The table lists the minimum direct gap, effective electron mass and density of 7 crystals that contain aluminium, calculated with PBEsol in VASP.

| crystal | structure | minimum direct gap (eV) | electron mass (mₑ) | density (g/cm³) |
|---|---|---|---|---|
| NbAlPb2O6 | Fm-3m | 2.6 | 0.6 | 8.7 |
| ScAlBi2O6 | C2/m | 1.6 | 0.2 | 7.8 |
| Ba2LiAlO4 | P4/mmm | 1.9 | 0.4 | 5.2 |
| V2AlGaO8 | P-1 | 1.9 | 2.3 | 4.8 |
| Al5Ga5C6N2 | P3m1 | 1.0 | 0.4 | 4.6 |
| CaTiAl2O6 | P4/mmm | 0.9 | 0.9 | 4.1 |
| GaAlN2 | C2 | 2.2 | 0.2 | 4.9 |

Looking across the table, density and minimum direct gap mostly move together, a higher density usually meaning a larger minimum direct gap. Compare ScAlBi2O6 and GaAlN2: ScAlBi2O6 has the higher density, 7.8 g/cm³ against 4.9 g/cm³, yet its minimum direct gap of 1.6 eV is smaller than the 2.2 eV found for GaAlN2. The highest density in the table belongs to NbAlPb2O6 (8.7 g/cm³), the lowest to CaTiAl2O6 (4.1 g/cm³). Mean density: 4.8 g/cm³ for the 3 crystals that contain gallium, 6.4 g/cm³ for the others.